### Films with (100) faces compared by density of states near the Fermi level and surface energy

Here we collect 8 films with (100) faces and list their density of states near the Fermi level and surface energy. All values were calculated with LDA, using Quantum ESPRESSO.

| crystal | crystal structure | film | DOS within 0.2 eV of the Fermi level (states/eV per atom) | surface energy (J/m²) |
|---|---|---|---|---|
| YB4(100) | P4/mbm | 14.0 Å | 0.2 | 2.91 |
| Au(100) | I4/mmm | 5.1 Å | 0.3 | 1.55 |
| BaZrGe2(100) | Pmn2_1 | 5.8 Å | 0.5 | 0.82 |
| TaMnGe4(100) | C2/m | 16.3 Å | 0.6 | 1.26 |
| Hf2Si(100) | I4/mcm | 12.9 Å | 0.6 | 2.93 |
| VO2(100) | rutile | 11.3 Å | 0.6 | 0.98 |
| Nb2AsP(100) | Imm2 | 8.4 Å | 0.7 | 2.85 |
| LiZrSiP(100) | P4/nmm | 5.3 Å | 0.7 | 2.21 |

Sorting the table by surface energy does not put the density of states near the Fermi level in any recognisable order. A similar surface energy does not mean a similar density of states near the Fermi level. For YB4(100) the values are 2.91 J/m² and 0.2 states/eV per atom, for Hf2Si(100) they are 2.93 J/m² and 0.6 states/eV per atom.